In Quantum ESPRESSO 7.5, we ran PBE calculations on 11 crystals that contain cobalt. The table holds the resulting volume per atom and density of states near the Fermi level.

| crystal | volume per atom (Å³) | DOS within 0.2 eV of the Fermi level (states/eV per atom) |
|---|---|---|
| CoCu2 (fluorite) | 14.0 | 1.71 |
| Ti3Co2Mo (Fmm2) | 14.4 | 1.30 |
| Zr4CoCu (I422) | 18.6 | 1.17 |
| CoRu (P3m1) | 12.5 | 1.12 |
| Co2PdGe (Heusler) | 12.8 | 1.06 |
| Al3Co2CuW2 (Pmmm) | 13.4 | 0.78 |
| Al2CoCu (R3m) | 13.4 | 0.77 |
| CoPdSeO (R3m) | 14.5 | 0.67 |
| Co2Te3 (R-3) | 21.1 | 0.67 |
| CoNi2PtSi4 (Pm) | 12.9 | 0.29 |
| CoPtSi4 (P4/mmm) | 14.4 | 0.22 |

The highest density of states near the Fermi level in the table belongs to CoCu2 and the lowest density of states near the Fermi level to CoPtSi4. For these crystals, knowing the volume per atom tells you little about the density of states near the Fermi level. Ti3Co2Mo and CoPdSeO have nearly the same volume per atom (14.4 Å³ and 14.5 Å³), but their density of states near the Fermi level differs clearly: 1.30 states/eV per atom against 0.67 states/eV per atom.